Below are 7 point defects in crystals that contain tantalum with their density of states near the Fermi level and distance to the site's neighbours, as calculated using VASP with PBEsol.

| crystal | crystal structure | defect | DOS within 0.4 eV of the Fermi level (states/eV per atom) | mean distance to neighbours (Å) |
|---|---|---|---|---|
| Ta | bcc | Hf-doped, cell of 32 atoms | 1.295 | 2.891 |
| TaPt3 | Pmmn | 16.7% Zn | 0.450 | 2.776 |
| TaNbAl12Mo2 | Pmmm | 8.33% Ni | 0.425 | 2.730 |
| TaSe2 | – | 12.5% Cl, sheet | 0.481 | 2.567 |
| TaNbC2 | R-3m | Si-doped, cell of 28 atoms | 0.339 | 2.422 |
| TaNb2N3 | P2_1/m | 8.33% F | 0.410 | 2.376 |
| TaW2N3 | Amm2 | 6.67% C, −1.5% biaxial strain in the (100) plane | 0.392 | 2.163 |

- Of all entries, Hf-doped Ta has the largest distance to the site's neighbours at 2.891 Å, while TaW2N3 with 6.67% C has the smallest at 2.163 Å.
- Where density of states near the Fermi level is higher, distance to the site's neighbours is usually larger too.
- One exception: TaSe2 with 12.5% Cl has the higher density of states near the Fermi level (0.481 states/eV per atom against 0.450 states/eV per atom for TaPt3 with 16.7% Zn), yet its distance to the site's neighbours (2.567 Å) is smaller than that of TaPt3 with 16.7% Zn (2.776 Å).